The lattice parameter a, Debye temperature and maximum zone-centre phonon frequency without LO shift of crystals with the half-Heusler structure

The table lists the lattice parameter a, Debye temperature and maximum zone-centre phonon frequency without LO shift of 8 crystals with the half-Heusler structure, calculated with PBEsol in Quantum ESPRESSO.

| crystal | a (Å) | elastic Debye temperature (K) | max. phonon at Γ, no LO shift (cm⁻¹) |
|---|---|---|---|
| LiInC | 5.3565 | 520 | 411.3 |
| TiNiGe | 5.5917 | 495 | 288.6 |
| NbRuP | 5.7862 | 410 | 285.3 |
| LiAlSi | 5.8946 | 665 | 370.9 |
| ZrPtSi | 6.0665 | 339 | 266.0 |
| ZrGaAu | 6.2246 | 283 | 196.8 |
| HfRuTe | 6.2422 | 296 | 209.5 |
| LaPtSb | 6.7619 | 209 | 155.2 |

The lattice parameter a mostly runs against the maximum zone-centre phonon frequency without LO shift: crystals with a higher maximum zone-centre phonon frequency without LO shift generally show a smaller lattice parameter a. Compare LiAlSi with TiNiGe: the maximum zone-centre phonon frequency without LO shift is higher for LiAlSi (370.9 cm⁻¹) than for TiNiGe (288.6 cm⁻¹), while the lattice parameter a of LiAlSi (5.8946 Å) is larger than that of TiNiGe (5.5917 Å). This is an exception to the tendency. The lattice parameter a ranges from 5.3565 Å for LiInC to 6.7619 Å for LaPtSb.